### Calculated electron affinity, surface energy, minimum direct gap and ionisation energy of films with (10-10) faces

Below are 18 films with (10-10) faces with their electron affinity, surface energy, minimum direct gap and ionisation energy, each calculated with PBE using CP2K.

| crystal | crystal structure | film | electron affinity (eV) | surface energy (J/m²) | minimum direct gap (eV) | ionisation energy (eV) |
|---|---|---|---|---|---|---|
| MgO(10-10) | P6_3/mmc | 18.3 Å | 2.07 | 1.082 | 3.1 | 5.188 |
| AlP(10-10) | wurtzite | 6.7 Å | 4.08 | 0.802 | 2.3 | 6.029 |
| ZnSe(10-10) | wurtzite | 10.5 Å | 4.06 | 0.283 | 1.6 | 5.705 |
| AlGa2In3N6(10-10) | P31m | 15.2 Å | 4.60 | 1.110 | 0.7 | 5.316 |
| GaP(10-10) | wurtzite | 10.1 Å | 3.78 | 0.653 | 1.5 | 5.262 |
| AlN(10-10) | P6_3/mmc | 17.2 Å | 2.64 | 1.865 | 1.9 | 4.521 |
| Cs2BrCl(10-10) | R-3m | 8.9 Å | 1.98 | 0.258 | 2.9 | 4.776 |
| HfSiC2(10-10) | P6_3mc | 8.8 Å | 4.00 | 1.583 | 0.8 | 4.552 |
| InP(10-10) | wurtzite | 10.8 Å | 4.35 | 0.516 | 1.0 | 5.303 |
| K2TiF6(10-10) | P-3m1 | 20.2 Å | 2.68 | 0.197 | 4.7 | 7.382 |
| B6As2PN3(10-10) | P31m | 8.9 Å | 4.08 | −0.959 | 1.0 | 4.465 |
| Zn2SeS(10-10) | P6_3mc | 6.8 Å | 3.93 | 0.381 | 1.7 | 5.680 |
| Li3YBi2(10-10) | P-3m1 | 8.1 Å | 3.35 | 0.780 | 0.3 | 3.619 |
| K2Si2Pb2O7(10-10) | P-3 | 5.0 Å | 1.39 | 0.450 | 3.4 | 4.747 |
| Pb6SeS5(10-10) | P-3m1 | 7.4 Å | 4.09 | 0.370 | 1.0 | 5.029 |
| ZnHgSe2(10-10) | P6_3mc | 3.7 Å | 4.25 | 0.152 | 1.2 | 5.439 |
| Al5GaN6(10-10) | P31m | 4.7 Å | 3.46 | 2.296 | 1.9 | 5.373 |
| LaI3(10-10) | P6_3/m | 7.9 Å | 3.82 | −0.001 | 2.5 | 6.354 |

As a rule, the minimum direct gap is smaller where the electron affinity is larger, with some exceptions. One exception is AlP(10-10), with an electron affinity of 4.08 eV and a minimum direct gap of 2.3 eV, compared with Li3YBi2(10-10), with an electron affinity of 3.35 eV and a minimum direct gap of 0.3 eV. Its electron affinity is larger, but its minimum direct gap is larger. The electron affinity of AlN(10-10) (2.64 eV) is close to that of K2TiF6(10-10) (2.68 eV), yet their minimum direct gap differs clearly, at 1.9 eV and 4.7 eV.